### Table of density, density of states near the Fermi level and volume per atom for crystals of space group C2/m

I ran PBEsol calculations in the unnamed code for 14 crystals of space group C2/m, and the table collects their density, density of states near the Fermi level and volume per atom. The mean atomic mass needs no calculation and follows directly from each formula.

```
crystal,density (g/cm³),mean atomic mass (u),DOS within 0.2 eV of the Fermi level (states/eV per atom),volume per atom (Å³)
TaW6,19.141,183,0.393,15.913
ZrHf3N4,12.318,85,0.313,11.505
ZrHfTi2N4,8.349,53,0.383,10.478
TiO,5.082,32,0.391,10.434
Zr2Nb2ReW,11.005,123,0.626,18.568
Hf2TiNbC4,9.998,68,0.235,11.332
Ge3Sn,5.439,84,0.101,25.691
TaAg5,11.948,120,0.401,16.685
Al5Cu3Ru2,6.732,53,0.379,13.017
Ti4MoN5,6.319,36,0.376,9.393
TiNi4Mo,8.827,63,0.681,11.870
CoPd2Rh,11.526,94,1.327,13.495
HfTi3N4,7.946,47,0.399,9.878
MoAs2,8.218,82,0.348,16.555
```

The largest volume per atom in the table belongs to Ge3Sn (25.691 Å³), the smallest to Ti4MoN5 (9.393 Å³). Sorting by volume per atom puts the crystals roughly, but not exactly, in order of rising mean atomic mass. One case against the trend: for Ge3Sn the volume per atom is 25.691 Å³ and the mean atomic mass is 84 u, for TaW6 the volume per atom is 15.913 Å³ and the mean atomic mass is 183 u. The larger volume per atom here comes with the lower mean atomic mass. The 6 crystals that contain titanium have a mean volume per atom of 10.564 Å³. The others average 16.429 Å³.